### Table of minimum direct gaps for crystals of space group Imm2

This table contains minimum direct gaps of 10 crystals of space group Imm2, computed at the PBE level with CP2K 2026.2. The calculations were performed on structures relaxed in advance with r2SCAN. The mean atomic mass was obtained from the formula, not from the calculations.

| crystal | mean atomic mass (u) | minimum direct gap (eV) |
|---|---|---|
| BaSi6N8 | 28 | 3.70 |
| SrSi6N8 | 25 | 3.67 |
| SrGe6N8 | 42 | 3.28 |
| NaLaTi2O6 | 35 | 2.04 |
| SrSn6N8 | 61 | 1.78 |
| Al2BAsP2 | 34 | 1.47 |
| YScAlN3 | 34 | 1.08 |
| AlGa2As3 | 65 | 0.92 |
| MgCdHg3S5 | 90 | 0.40 |
| W2SiGeO8 | 50 | 0.30 |

Crystals with a higher mean atomic mass mostly have a smaller minimum direct gap. An exception is seen for SrGe6N8 and Al2BAsP2: SrGe6N8 has the higher mean atomic mass of the two (42 u against 34 u), yet its minimum direct gap is larger (3.28 eV against 1.47 eV). Against the tendency as well, a minimum direct gap of 1.78 eV is computed for SrSn6N8, which is larger than the 1.08 eV of YScAlN3, although the mean atomic mass of SrSn6N8 (61 u) is higher than that of YScAlN3 (34 u). The minimum direct gap decreases steadily down the group in the series SrSi6N8 3.67 eV, SrGe6N8 3.28 eV, SrSn6N8 1.78 eV, in which only one element is varied.